The table holds calculated density, volume per atom and Fermi velocity of 11 crystals of space group P-6m2 that contain nitrogen. Method: r2SCAN. Program: VASP 6.6.1. The mean atomic mass comes from the formula, not from the calculations.

```
crystal,density (g/cm³),mean atomic mass (u),volume per atom (Å³),mean Fermi velocity (×10⁵ m/s)
VMoN2,7.79,44,9.3,4.4
NbCrN2,7.46,43,9.6,2.0
WMoN2,12.69,77,10.1,6.3
TiNbN2,6.79,42,10.3,2.4
TaMoN2,12.06,76,10.5,4.7
TaWN2,15.49,98,10.5,5.4
HfTaN2,14.58,97,11.0,4.9
HfNbN2,11.24,75,11.1,4.7
Ti2CN,4.36,30,11.6,4.6
TaVCN,9.23,64,11.6,4.6
ZrGeN2,6.23,48,12.8,2.7
```

Where the density is higher, the mean atomic mass is mostly higher too. Compare NbCrN2 and ZrGeN2. For NbCrN2, the density is 7.46 g/cm³, for ZrGeN2 it is 6.23 g/cm³. So the density of NbCrN2 is higher. But the mean atomic mass of NbCrN2, 43 u, is lower than that of ZrGeN2, 48 u. Why is ZrGeN2 less dense than NbCrN2, with heavier atoms? Its volume per atom is larger, 12.8 Å³ against 9.6 Å³. Since density is mean atomic mass over volume per atom, this fully explains it.